# Crystals of space group P3m1 that contain nitrogen, computed lattice parameter a and Poisson's ratio

Below are 17 crystals of space group P3m1 that contain nitrogen. For each, lattice parameter a and Poisson's ratio were calculated with MACE-MPA-0, using MACE 0.3.16.

```
crystal    a (Å)  Poisson's ratio
NiSiN2     2.961            0.339
TaNbCN     3.013            0.334
HgSiPN     3.679            0.370
Zr2Hf2CN3  3.205            0.262
ZrTaNb2N4  3.061            0.277
Al6AsP2N3  3.467            0.328
In6As5N    4.252            0.352
Ta3NbN4    3.198            0.425
TaNb4CrN6  2.946            0.361
Al2GaN3    3.143            0.252
TaNb4CN4   2.970            0.328
ZrHf2WN4   3.136            0.280
ZrTiVN3    3.080            0.294
GaBPN      3.207            0.258
GaInN2     3.392            0.275
CrWMo2N4   2.825            0.302
HfTaNb4N6  2.984            0.309
```

The lattice parameter a is largest for In6As5N (4.252 Å) and smallest for CrWMo2N4 (2.825 Å). No clear link between the lattice parameter a and the Poisson's ratio appears here. Compare Ta3NbN4 and GaBPN. The lattice parameter a is 3.198 Å and 3.207 Å, nearly equal. The Poisson's ratio is 0.425 and 0.258, clearly different.